## Crystals of space group Fmm2 that contain tin and their calculated lattice parameter b and lattice parameter c

For 8 crystals of space group Fmm2 that contain tin the table gives lattice parameter b and lattice parameter c. The numbers were calculated with GFN1-xTB, run in tblite.

| crystal | b (Å) | c (Å) |
|---|---|---|
| Si9Ge2Sn | 11.99 | 10.01 |
| SiGe2Sn | 9.99 | 10.16 |
| Si2GeSn | 9.82 | 10.32 |
| Si3Sn | 9.78 | 10.29 |
| SiGe4Sn3 | 8.57 | 12.15 |
| Si2Ge3Sn3 | 8.49 | 11.86 |
| Si3Ge4Sn | 8.23 | 11.47 |
| Si4Ge3Sn | 8.19 | 11.42 |

Looking at lattice parameter b, the range runs from 8.19 Å for Si4Ge3Sn up to 11.99 Å for Si9Ge2Sn. A larger lattice parameter c usually comes with a smaller lattice parameter b here, with some exceptions. Compare SiGe4Sn3 and Si4Ge3Sn. The lattice parameter c of SiGe4Sn3 is larger (12.15 Å against 11.42 Å), but its lattice parameter b is larger (8.57 Å against 8.19 Å).